The table below lists the net spin moments per atom of 15 crystals of space group Pmmm, which I calculated with PBE in FLEUR. All structures had been relaxed with PBEsol first, and the calculations here were done on those. The mean atomic mass was not a result of the calculations but followed from the formula.

```
crystal,mean atomic mass (u),net moment per atom (μB)
Fe2Ni2Pt3Ir,125.82,1.18
Ni3Pd2Pt3,121.77,0.42
Fe2Ni2CuPt3,109.73,1.06
MnFePdPt,103.07,0.00
CoAg3,95.64,0.42
AlFePtRh,95.20,0.94
Co3W,90.16,0.55
AlFePdRh,73.04,0.84
Co3Pd,70.80,1.38
FeCoNiPd,69.97,1.38
AlFeNiRh,61.11,0.93
Fe2CoNi5,58.01,1.29
Fe6Co5Ni,57.37,2.14
HfTi2CrN4,47.78,0.22
MnAl4Co2Ni,42.43,0.10
```

I could not see any clear link between the mean atomic mass and the net spin moment per atom in these results. Of all the crystals in the table, Fe6Co5Ni came out with the largest net spin moment per atom, 2.14 μB, while MnFePdPt came out with the smallest net spin moment per atom, 0.00 μB.